Elastic constant C44, elastic constant C12 and mean nearest-neighbour distance for a set of crystals that contain nitrogen

The table lists elastic constant C44, elastic constant C12 and mean nearest-neighbour distance for 8 crystals that contain nitrogen, calculated with MACE-MPA-0 in MACE.

```
crystal	C44 (GPa)	C12 (GPa)	mean nearest-neighbour distance (Å)
Al3GaInN5 (R3m)	74.85	106.71	1.9254
Zr2Hf2C3N (R3m)	190.88	146.54	2.2978
HfTi4Al2N7 (R3m)	138.77	146.67	2.1000
AlB3P2N2 (R3m)	82.80	161.85	1.7847
ZrHfTiN3 (P3m1)	148.70	162.18	2.2210
Hf2NbC2N (P3m1)	183.38	163.35	2.2628
TiMo3N4 (P-6m2)	153.27	241.41	2.1469
NbCrWN3 (P3m1)	98.87	245.07	2.1096
```

The largest mean nearest-neighbour distance belongs to Zr2Hf2C3N, at 2.2978 Å, and the smallest mean nearest-neighbour distance to AlB3P2N2, at 1.7847 Å. In this table, a larger mean nearest-neighbour distance usually comes with a higher elastic constant C44. The tendency fails for Al3GaInN5 compared with AlB3P2N2. Its mean nearest-neighbour distance is larger (1.9254 Å against 1.7847 Å), but its elastic constant C44 is lower (74.85 GPa against 82.80 GPa).